In this example we consider 12 crystals that contain oxygen. For each of them the effective electron mass and band gap were calculated at the r2SCAN level using the unnamed plane-wave code, and the results are collected in the following table. The geometry of each crystal was fixed in advance by a relaxation with PBEsol.

| crystal | electron mass (mₑ) | band gap (eV) |
|---|---|---|
| LaLuY2O6 (Pm) | 1.18 | 4.50 |
| SiGe3O8 (C2) | 0.50 | 4.45 |
| Sc5InO9 (Cm) | 1.14 | 3.91 |
| Sc2GaInSiO8 (Cm) | 0.50 | 3.63 |
| Zn4AsPH2O10 (P1) | 0.40 | 3.44 |
| Li2NbSbO6 (R-3) | 0.73 | 3.38 |
| Lu3Ga4InO12 (R3) | 0.31 | 3.20 |
| TaNb3O10 (P1) | 1.41 | 3.14 |
| AlInO3 (Cm) | 0.30 | 2.43 |
| ScZnInO4 (R3m) | 0.29 | 2.35 |
| LuGaO3 (Cm) | 0.33 | 2.34 |
| BaCaSn2O6 (Pm) | 0.22 | 1.94 |

Among these crystals, the band gap is largest for LaLuY2O6 and smallest for BaCaSn2O6, with values of 4.50 eV and 1.94 eV respectively. Broadly speaking, the effective electron mass increases with the band gap in this set, so that a larger band gap generally means a larger effective electron mass. Not every crystal fits this picture. For SiGe3O8 the band gap is 4.45 eV, which is larger than the 3.14 eV of TaNb3O10, but for TaNb3O10 the effective electron mass is 1.41 mₑ, and that of SiGe3O8, 0.50 mₑ, is smaller.